Calculated values of volume per atom and density for 11 crystals that contain tin follow. Method: PET-OMat-S, program: UPET. Mean atomic mass needs no calculation. The formula fixes it.

| crystal | structure | mean atomic mass (u) | volume per atom (Å³) | density (g/cm³) |
|---|---|---|---|---|
| Hf2NbSnO8 | Amm2 | 58 | 11.6 | 8.31 |
| Hf3SnO8 | Immm | 65 | 12.7 | 8.52 |
| ZrHf2SnO8 | Cmmm | 58 | 12.8 | 7.51 |
| Si4GeSn3C8 | R3m | 40 | 12.9 | 5.14 |
| Hf3Fe6Sn2C | P-3m1 | 93 | 13.9 | 11.16 |
| TiSiSnC | Pmm2 | 52 | 17.7 | 4.86 |
| InPdSn | P3m1 | 113 | 22.2 | 8.48 |
| SnSiO4 | P-6m2 | 35 | 22.8 | 2.56 |
| Si3Sn | C2/m | 51 | 23.6 | 3.56 |
| Sn2TeSe | C2/m | 111 | 30.2 | 6.10 |
| SnPb | P-6m2 | 163 | 40.1 | 6.74 |

Where the density is higher, the mean atomic mass is usually higher too. Hf3SnO8 and SnPb go against this: Hf3SnO8 has the higher density (8.52 g/cm³ against 6.74 g/cm³), yet its mean atomic mass is lower, 65 u against 163 u. Although the atoms of SnPb are heavier on average than those of Hf3SnO8, SnPb is less dense. The volume per atom is 40.1 Å³ against 12.7 Å³, and since density is mean atomic mass divided by volume per atom, this explains the difference. Hf2NbSnO8 is another exception. Its density is higher than that of Sn2TeSe (8.31 g/cm³ against 6.10 g/cm³), yet its mean atomic mass is lower than that of Sn2TeSe (58 u against 111 u). The heavier atoms of Sn2TeSe do not make it denser than Hf2NbSnO8. Each atom in Sn2TeSe occupies 30.2 Å³, against 11.6 Å³ in Hf2NbSnO8, and density is mean atomic mass over volume per atom.